# Results on density of states near the Fermi level and density for crystals of space group I4/mcm

Calculations with the unnamed plane-wave code at the r2SCAN level have now been completed for 10 crystals of space group I4/mcm, and the table gives their density of states near the Fermi level and density. Only the mean atomic mass does not come from the calculations, since it follows directly from the formula.

```
crystal  mean atomic mass (u)  DOS within 0.2 eV of the Fermi level (states/eV per atom)  density (g/cm³)
TaSb2                  141.49                                                       0.56           10.645
Hf2Al                  127.99                                                       0.90           10.503
TaSn2                  139.46                                                       0.54           10.390
Zr2Ir                  124.89                                                       0.97           10.182
Ni2B                    42.73                                                       0.58            8.322
V2Co                    53.61                                                       1.08            7.182
Na2Au                   80.98                                                       0.29            5.406
Al2Cu                   39.17                                                       0.32            4.519
Na2Ga                   38.57                                                       0.37            2.376
Na2Li                   17.64                                                       0.47            0.890
```

Where the mean atomic mass is higher, the density is usually higher too. For Na2Au and Ni2B, things go the other way: Na2Au leads in mean atomic mass with 80.98 u against 42.73 u, but its density is lower, at 5.406 g/cm³ compared with 8.322 g/cm³. Since density is mean atomic mass divided by volume per atom, the larger volume per atom of Na2Au (24.9 Å³ against 8.5 Å³ for Ni2B) makes it the less dense of the two, despite its heavier atoms. For density, the range runs from 0.890 g/cm³ for Na2Li up to 10.645 g/cm³ for TaSb2. Taking the 3 crystals that contain sodium separately, their mean density is 2.891 g/cm³, and that of the others 8.820 g/cm³.